Crystals that contain germanium: transverse speed of sound and Young's modulus

We worked through 12 crystals that contain germanium in LAMMPS 22 Jul 2025, computing the transverse speed of sound and Young's modulus of each with rigid-ion Morse, and the results went into the table below.

```
crystal	structure	transverse speed of sound (km/s)	Young's modulus (GPa)
ZrGe3O8	Cmmm	5.043	381.90
GeO2	Pbcn	4.750	359.16
GeSn3O8	Cmmm	4.321	322.64
GeO2	Pa-3	4.332	321.27
BaSr2Ge3O9	P4/mmm	3.998	264.92
Mg2SiGeO6	R3	4.559	230.10
MgGeSnO5	Amm2	3.830	199.26
Mg2GeO4	P-3m1	3.529	125.41
Zn4SiGeO8	P3m1	2.602	99.64
MgZn3Si2Ge2O12	P1	2.951	94.27
Si3GeO8	C2	3.426	43.57
ZrSi2GeO8	C2	2.035	16.52
```

There was a rough trend: a higher transverse speed of sound tended to come with a higher Young's modulus. An exception we marked was Mg2SiGeO6. Its transverse speed of sound of 4.559 km/s was higher than the 4.321 km/s of GeSn3O8, but its Young's modulus of 230.10 GPa came out lower than the 322.64 GPa of GeSn3O8. The 5 crystals that contain silicon had a mean transverse speed of sound of 3.115 km/s, compared with 4.258 km/s for the others.

The calculations said nothing about whether all of these crystals can be made. A few of them exist only on paper.